For 14 crystals that contain tungsten, the density, transverse speed of sound, Young's modulus and mean nearest-neighbour distance shown below come from calculations with PBEsol, run in CP2K.

| crystal | structure | density (g/cm³) | transverse speed of sound (km/s) | Young's modulus (GPa) | mean nearest-neighbour distance (Å) |
|---|---|---|---|---|---|
| W2S3O3 | C2/m | 5.2 | 2.51 | 81 | 2.004 |
| AlWSe4 | C2/m | 6.9 | 2.33 | 94 | 2.478 |
| WO3 | ReO3 type | 7.1 | 4.37 | 343 | 1.893 |
| WSiO4 | I-4m2 | 7.1 | 3.42 | 223 | 1.823 |
| WSnO5 | Cc | 7.4 | 2.69 | 137 | 1.877 |
| WMoPb2O8 | I-4 | 7.5 | 1.86 | 70 | 1.930 |
| NbWAsP3 | Cm | 7.8 | 3.71 | 267 | 2.451 |
| TiWC2 | Pmm2 | 10.2 | 3.71 | 362 | 2.165 |
| V2FeW | Heusler | 11.0 | 3.30 | 312 | 2.555 |
| WC | wurtzite | 13.2 | 2.23 | 182 | 1.969 |
| ZrW2 | cubic Laves | 13.9 | 2.56 | 241 | 2.841 |
| HfWN2 | P-6 | 14.3 | 3.53 | 449 | 2.052 |
| HfW2 | cubic Laves | 16.9 | 2.45 | 266 | 2.823 |
| PtW | P4/nmm | 20.6 | 2.29 | 289 | 2.710 |

- Looking at Young's modulus alone, HfWN2 leads with 449 GPa, and WMoPb2O8 trails with 70 GPa.
- As a rule, Young's modulus and transverse speed of sound rise together in this table.
- The tendency has exceptions, among them PtW and WSnO5. Although the Young's modulus of PtW is higher, at 289 GPa against 137 GPa, its transverse speed of sound is lower: 2.29 km/s against 2.69 km/s.
- NbWAsP3 and HfW2 have nearly the same Young's modulus, 267 GPa and 266 GPa, but clearly different transverse speeds of sound: 3.71 km/s and 2.45 km/s.
- For Young's modulus, the 5 crystals that contain oxygen average 171 GPa, against 274 GPa for the others.